Calculated values of gap between filled and empty levels and defect formation energy are given below for 10 point defects in crystals that contain oxygen. All were obtained with PBE using GPAW 26.7.0.

| crystal | crystal structure | defect | gap between filled and empty levels (eV) | defect formation energy (eV) |
|---|---|---|---|---|
| La2LuY3O9 | Cm | Lu-on-Y antisite (site 3 of 3), cell of 30 atoms | 3.639 | 0.259 |
| ScAlBi2O6 | R3 | Sc-on-Bi antisite (site 2 of 2), cell of 30 atoms | 3.033 | −5.063 |
| AlInO3 | R3c | Al-on-In antisite, cell of 40 atoms | 2.462 | −3.027 |
| NaO | P-62m | O vacancy (site 1 of 2), cell of 35 atoms | 2.038 | −0.998 |
| ZrP2H2O6 | – | H vacancy, sheet, cell of 32 atoms | 1.627 | 1.772 |
| BaSn2PbO6 | Amm2 | Pb-on-Sn antisite, cell of 30 atoms | 0.697 | 2.604 |
| CuAgO | Cmme | Cu-on-Ag antisite, cell of 24 atoms | 0.264 | −0.320 |
| TaInO4 | P2/c | Ta vacancy, cell of 23 atoms | 0.022 | 17.631 |
| Mg3Zn4O7 | R3m | Mg vacancy (site 1 of 3), cell of 41 atoms | 0.000 | 8.104 |
| ZrHf2TiO8 | Pm | Hf interstitial, cell of 25 atoms | 0.000 | 2.721 |

The gap between filled and empty levels is mostly smaller where the defect formation energy is higher. This tendency is not followed by the Lu-on-Y antisite in La2LuY3O9 and the Al-on-In antisite in AlInO3. Although the Lu-on-Y antisite in La2LuY3O9 has the higher defect formation energy (0.259 eV against −3.027 eV), its gap between filled and empty levels is larger (3.639 eV against 2.462 eV).

Also inconsistent with the tendency are the values for the H vacancy in ZrP2H2O6 and the Cu-on-Ag antisite in CuAgO. The gap between filled and empty levels of the H vacancy in ZrP2H2O6 is larger (1.627 eV against 0.264 eV), even though the H vacancy in ZrP2H2O6 has the higher defect formation energy (1.772 eV against −0.320 eV). Among the crystals listed, the Ta vacancy in TaInO4 has the highest defect formation energy, at 17.631 eV, and the Sc-on-Bi antisite in ScAlBi2O6 the lowest, at −5.063 eV. For the defect energies, neutral defects and exchange of atoms with the pure elements are assumed.